### Table of mean nearest-neighbour distance, elastic constant C44 and elastic constant C12 for crystals of space group P4/mmm

The following table covers 17 crystals of space group P4/mmm and gives their mean nearest-neighbour distance, elastic constant C44 and elastic constant C12 as calculated with PET-OMAD-S in UPET 0.3.1. The mean atomic mass does not come from the calculations. It follows directly from the formula.

```
crystal     mean atomic mass (u)  mean nearest-neighbour distance (Å)  C44 (GPa)  C12 (GPa)
TaNbCN                     74.97                                 2.20        107        292
TiRu6W                    104.77                                 2.69        158        223
TaRh2Ir                   144.75                                 2.73        207        201
TaCu                      122.25                                 2.73         98        163
AlGaRu2                    74.71                                 2.58        118        160
TiRu2Mo                    86.49                                 2.61        117        129
TiTaNbAl5                  57.08                                 2.77         89        114
Cu6AsP                     60.90                                 2.54         36        107
ZnPd                       85.90                                 2.63         85         97
Ag6AsP                     94.14                                 2.84         32         93
TiTaAl2                    70.70                                 2.79        118         51
Mg2AsH                     31.13                                 2.27         21         43
LaY4Mg5                    61.61                                 3.27         37         34
La6MgGa                   115.94                                 3.43         14         31
NaLiLa2Se4                 77.95                                 2.93         11         20
Ca6BiPCl6                  49.51                                 2.83         17         12
MoTeO6                     39.94                                 1.91         59          1
```

The elastic constant C44 and the elastic constant C12 mostly increase together across the table. The trend fails for TiTaAl2 against TiTaNbAl5: TiTaAl2 leads in elastic constant C44 (118 GPa against 89 GPa), but its elastic constant C12 is lower (51 GPa against 114 GPa). For the 3 crystals that contain lanthanum, the elastic constant C12 averages 28 GPa. The rest average 120 GPa. TaNbCN tops the table in elastic constant C12 with 292 GPa. MoTeO6 sits at the bottom with 1 GPa.